# Point defects in crystals that contain oxygen compared by maximum atomic spin moment and gap between filled and empty levels

Each row of the table belongs to one of 9 point defects in crystals that contain oxygen and shows its maximum atomic spin moment and gap between filled and empty levels, as GPAW 26.7.0 calculates them with HSE06@PBE. Before these calculations, the crystal structures were relaxed with r2SCAN.

```
crystal   crystal structure                                      defect  max. spin moment of an atom (μB)  gap between filled and empty levels (eV)
Na2SO4                 Fddd                  Cd-doped, cell of 28 atoms                             0.278                                      1.02
PbO                       –                               25% Al, sheet                             0.152                                      1.14
La2Si2O7             P2_1/m                                      25% Bi                             0.182                                      1.29
SiO2                 P3_221                                    11.1% Sb                             0.200                                      1.85
YTaO4                  P2/c                                     6.25% N                             0.258                                      2.09
Mg2Hf3O8             P6_3mc  Mg vacancy (4-fold site), cell of 25 atoms                             0.376                                      2.21
GeSn3O8                Immm                   N-doped, cell of 24 atoms                             0.301                                      2.62
Y2O3                   R-3c            H interstitial, cell of 31 atoms                             0.167                                      2.63
Zr3HfO8                Pmm2                                     6.25% N                             0.268                                      2.86
```

The gap between filled and empty levels ranges from 1.02 eV for Cd-doped Na2SO4 to 2.86 eV for Zr3HfO8 with 6.25% N. Knowing the gap between filled and empty levels of a crystal in this table tells us little about its maximum atomic spin moment. Compare N-doped GeSn3O8 and the H interstitial in Y2O3: the gap between filled and empty levels is 2.62 eV and 2.63 eV, nearly equal, while the maximum atomic spin moment is 0.301 μB and 0.167 μB.